## Point defects in crystals that contain hafnium: density of states near the Fermi level, distance to the site's neighbours and change in volume per atom

The table below lists the calculated density of states near the Fermi level, distance to the site's neighbours and change in volume per atom of 9 point defects in crystals that contain hafnium. All values were obtained with r2SCAN in the unnamed code.

```
crystal     crystal structure                      defect  DOS within 0.4 eV of the Fermi level (states/eV per atom)  mean distance to neighbours (Å)  change in volume (%)
HfWO4                      Pc   N-doped, cell of 24 atoms                                                      0.348                           2.0116                  0.37
HfTiN2                  P-6m2   W-doped, cell of 36 atoms                                                      0.299                           2.1480                  0.08
Zr2Hf2TiN5                R3m  Sn-doped, cell of 40 atoms                                                      0.331                           2.2322                  0.87
Sc3HfN4                 Pm-3m   O-doped, cell of 32 atoms                                                      0.149                           2.2954                 −0.12
Zr2HfTi2N5                 Cm   O-doped, cell of 30 atoms                                                      0.367                           2.3257                  0.09
HfNbCN                    R3m   O-doped, cell of 28 atoms                                                      0.333                           2.3641                  0.09
Hf4Ti3N7                 R-3m                     4.76% P                                                      0.353                           2.4143                  2.72
Hf2Ge                  I4/mcm  Si-doped, cell of 24 atoms                                                      0.386                           2.7644                 −0.43
Hf4Nb2CN5                P3m1                      25% Sn                                                      0.265                           2.7834                  6.09
```

Among these crystals, Hf4Nb2CN5 with 25% Sn has the largest distance to the site's neighbours (2.7834 Å), while N-doped HfWO4 has the smallest (2.0116 Å). The distance to the site's neighbours does not follow the density of states near the Fermi level in any evident way for this set of crystals.